Computed ionisation energy, electron affinity and band gap of films that contain magnesium

The table lists 7 films that contain magnesium with their ionisation energy, electron affinity and band gap. All values were calculated with LDA in CP2K 2026.2. These calculations start from structures relaxed with HSE06.

| crystal | crystal structure | film | ionisation energy (eV) | electron affinity (eV) | band gap (eV) |
|---|---|---|---|---|---|
| Mg3N2(10-10) | P6_3/mmc | 6.0 Å | 3.67 | 3.1 | 0.6 |
| MgNiO3(0001) | R-3 | 4.5 Å | 4.48 | 3.2 | 1.3 |
| Mg2CdSeS2(010) | Cmc2_1 | 7.1 Å | 6.35 | 4.0 | 2.3 |
| MgVO3(010) | Cmcm | 15.2 Å | 4.51 | 4.0 | 0.5 |
| MgHgTe2(110) | I-42d | 13.7 Å | 5.51 | 4.3 | 1.2 |
| Mg2ZnCdO4(11-20) | P3m1 | 8.3 Å | 5.79 | 4.4 | 1.4 |
| MgTe(11-20) | NiAs type | 10.5 Å | 5.75 | 5.0 | 0.8 |

Mg2CdSeS2(010) has the largest band gap, with 2.3 eV. MgVO3(010) has the smallest, with 0.5 eV. Crystals with a higher ionisation energy mostly have a larger band gap as well. This is a tendency, and exceptions occur. MgTe(11-20) and MgNiO3(0001) form an exception. The ionisation energy of MgTe(11-20) is 5.75 eV, against 4.48 eV for MgNiO3(0001). The band gap of MgTe(11-20) is 0.8 eV, which is smaller than the 1.3 eV of MgNiO3(0001).